Computed volume per atom and transverse speed of sound for crystals of space group Pm

You'll find 17 crystals of space group Pm listed below together with their volume per atom and transverse speed of sound, each calculated with PET-OMAD-S using UPET.

```
crystal      volume per atom (Å³)  transverse speed of sound (km/s)
Ta2VCN2                     10.70                              3.60
Hf2Si3GeN8                  12.55                              3.13
HfSi3GeSnN8                 12.64                              3.01
Zr3Hf5C2N6                  11.75                              3.67
Zn4TeSeS2                   22.10                              2.34
ZrTiMo2Si8                  14.38                              3.59
Al3SbAs3P                   22.93                              2.55
Si7Ge                       20.31                              4.18
Zr3Si2GeN8                  13.50                              2.79
YSc2AlN4                    13.36                              3.54
Al3GaInB3N8                  9.24                              5.12
Cd3HgTe3S                   31.79                              1.45
TaNbW2C2N2                  10.50                              3.99
Ta2W2Si5Ge3                 14.43                              3.59
ZrTiTa2Si4                  15.38                              3.48
MgZnCd2Te4                  32.40                              1.68
Ge6Te2Se3S                  22.94                              2.04
```

On the whole, crystals with a higher transverse speed of sound have a smaller volume per atom, though not without exceptions. Si7Ge goes against this: its transverse speed of sound is higher than that of Hf2Si3GeN8 (4.18 km/s against 3.13 km/s), yet its volume per atom is larger (20.31 Å³ against 12.55 Å³). The 4 crystals that contain tellurium have a mean volume per atom of 27.31 Å³, compared with 13.97 Å³ for the rest.